Calculated maximum shift of a host atom, gap between filled and empty levels, outward shift of the neighbours and maximum atomic spin moment of point defects in crystals that contain fluorine

The table lists maximum shift of a host atom, gap between filled and empty levels, outward shift of the neighbours and maximum atomic spin moment for 6 point defects in crystals that contain fluorine. All values were calculated with r2SCAN in VASP.

```
crystal,crystal structure,defect,max. shift of a host atom (Å),gap between filled and empty levels (eV),mean outward shift of neighbours (Å),max. spin moment of an atom (μB)
ZrVF6,Fm-3m,"V vacancy, cell of 31 atoms",0.113,0.000,0.099,2.276
CsCdF3,cubic perovskite,"Cd vacancy, cell of 39 atoms",0.169,0.000,0.169,0.132
Mg3CdF8,P2/m,"Mg vacancy (site 2 of 2), cell of 23 atoms",0.363,0.000,0.180,0.423
K2NaAlF6,Fm-3m,"Al vacancy, cell of 39 atoms",0.424,1.999,0.009,0.457
InBF4,Pnma,"F vacancy (site 2 of 3), cell of 23 atoms",0.776,1.354,-0.386,0.214
CaZnF4,I4_1/a,"Zn vacancy, cell of 23 atoms",0.833,0.099,0.447,0.195
```

Crystals with a larger maximum shift of a host atom mostly have a larger gap between filled and empty levels as well. The Zn vacancy in CaZnF4 and the Al vacancy in K2NaAlF6 go against this: the Zn vacancy in CaZnF4 has the larger maximum shift of a host atom of the two (0.833 Å against 0.424 Å), yet its gap between filled and empty levels is smaller, 0.099 eV against 1.999 eV.